Calculated shear modulus, mean nearest-neighbour distance, elastic constant C33 and elastic constant C44 of crystals that contain phosphorus

The values below are shear modulus, mean nearest-neighbour distance, elastic constant C33 and elastic constant C44 of 15 crystals that contain phosphorus, computed with PET-MAD-S 1.6 as implemented in UPET.

```
crystal     structure  shear modulus (GPa)  mean nearest-neighbour distance (Å)  C33 (GPa)  C44 (GPa)
VWPC              R3m                105.2                                2.190        397        116
Al5P3N2           R3m                 59.4                                2.086        260         56
AlCuSn2P4         I-4                 35.8                                2.361        103         49
InCuSn2P4         I-4                 32.9                                2.388         96         46
AlGa2AsP2        P3m1                 45.3                                2.381        153         40
Ca3Ag3SbP2      P-62m                 35.9                                2.825        108         38
Al5In3P8         P3m1                 39.5                                2.412        160         32
Al3SbPN          P3m1                 26.5                                2.182        189         32
CdPbP2          I-42d                 22.6                                2.585         75         32
Al4SbAs2P        P3m1                 36.9                                2.461        144         32
Al2In4As5P       P3m1                 30.5                                2.523        129         25
KTiPBr2         P-6m2                 12.9                                2.645         78         24
Hf2ZnGeP4         I-4                 12.1                                2.430         75         14
RbSrInP2        P-4m2                  8.8                                2.976         31          3
CsTi2PC          P4mm                 10.0                                2.410         65          1
```

Where the elastic constant C33 is higher, the shear modulus is usually higher too. Compare Al3SbPN and Ca3Ag3SbP2: the elastic constant C33 is 189 GPa for Al3SbPN and 108 GPa for Ca3Ag3SbP2, yet the shear modulus of Al3SbPN, 26.5 GPa, is lower than that of Ca3Ag3SbP2, 35.9 GPa. The shear modulus ranges from 8.8 GPa for RbSrInP2 to 105.2 GPa for VWPC.